Crystals of space group Cm that contain sulfur and their transverse speed of sound and formation energy

We calculate the transverse speed of sound and formation energy of 13 crystals of space group Cm that contain sulfur with PET-MAD-S 1.6 in UPET 0.3.1, and the following table reports the results.

```
crystal,transverse speed of sound (km/s),formation energy (eV/atom)
Be6Te5S,3.005,-0.56
Mg2SeS,2.602,-1.57
Cd4TeS3,1.689,-0.73
Zn7Te5SeS,2.197,-0.67
Hg10TeSe8S,1.282,-0.25
Zn4TeS3,2.552,-0.85
ZnHg2SeS2,1.654,-0.47
Cd10TeSe8S,1.659,-0.74
Hf2Ti2SeS7,2.477,-1.64
Hg4Se3S,1.327,-0.24
Zr2Hf2SeS7,2.438,-1.80
Hg4TeS3,1.294,-0.19
Mg3Zn6Cd3Se8S4,2.191,-1.01
```

Hg4TeS3 shows the highest formation energy in the table (-0.19 eV/atom), while Zr2Hf2SeS7 shows the lowest (-1.80 eV/atom). The transverse speed of sound and the formation energy largely run against each other: where the transverse speed of sound is higher, the formation energy is usually lower. Compare Be6Te5S with Mg3Zn6Cd3Se8S4. The transverse speed of sound of Be6Te5S is higher (3.005 km/s against 2.191 km/s), while its formation energy is higher (-0.56 eV/atom against -1.01 eV/atom).